### Table: bulk modulus, minimum optical phonon frequency and Young's modulus of crystals of three elements

Runs in LAMMPS with Stillinger-Weber gave the bulk modulus, minimum optical phonon frequency and Young's modulus of the 13 crystals of three elements listed in the table.

| crystal | bulk modulus (GPa) | min. optical phonon at Γ (cm⁻¹) | Young's modulus (GPa) |
|---|---|---|---|
| Zn2SeS (R3m) | 83.7 | 98 | 90.5 |
| ZnCd3Se4 (P2_1) | 57.1 | 75 | 79.4 |
| Zn4Te3Se (Pm) | 64.8 | 66 | 68.8 |
| Zn2TeSe (Pm) | 74.8 | 61 | 83.1 |
| ZnCd4Te5 (Cm) | 44.6 | 57 | 52.3 |
| ZnCdTe2 (Pmc2_1) | 47.4 | 52 | 52.7 |
| Zn7Se6S (Imm2) | 68.8 | 49 | 77.1 |
| Hg6Se5S (R3) | 54.1 | 47 | 52.5 |
| ZnCd6S7 (I-4m2) | 64.3 | 44 | 95.5 |
| Cd5TeS4 (R3m) | 58.0 | 43 | 86.7 |
| Cd10Se9S (Cm) | 54.2 | 42 | 80.5 |
| Zn7Se2S5 (R3m) | 83.3 | 35 | 76.1 |
| ZnHg6S7 (I-4m2) | 71.0 | 26 | 60.1 |

The highest minimum optical phonon frequency in the table was found for Zn2SeS, at 98 cm⁻¹. The lowest minimum optical phonon frequency was that of ZnHg6S7, at 26 cm⁻¹. In this table, knowing the minimum optical phonon frequency of a crystal said little about its Young's modulus.